Calculated effective electron masses for crystals that contain lithium

We calculated the effective electron masses of 11 crystals that contain lithium. The method was r2SCAN. The program was GPAW. The results are collected in the table below. Before these calculations, the structures were relaxed. The method used for that step was PBE. The average atomic mass is given for reference. It follows from the formula of each crystal.

```
crystal            electron mass (mₑ)  mean atomic mass (u)
LiAlO2 (R-3m)                    0.49                 16.48
LiAlO2 (P4_12_12)                0.48                 16.48
LiGaF4 (R-3m)                    0.60                 25.44
Li8GePbO8 (Amm2)                 0.67                 25.74
LiGaO2 (P4_12_12)                0.41                 27.17
LiScAs2O7 (C2)                   0.59                 28.52
Li2TiCu2S4 (Cm)                  1.46                 35.23
LiGaInCuO4 (P3m1)                0.35                 39.88
Li2NbBiO6 (R3)                   0.71                 41.18
LiScBi2O7 (C2)                   0.51                 52.90
LiCuAgTeS3I (P1)                 0.41                 66.13
```

Next, compare the effective electron mass with the mean atomic mass. In this table, the two show no clear relation. Let us start with the effective electron mass. Li2TiCu2S4 has the largest effective electron mass in the table, at 1.46 mₑ. LiGaInCuO4 has the smallest, at 0.35 mₑ.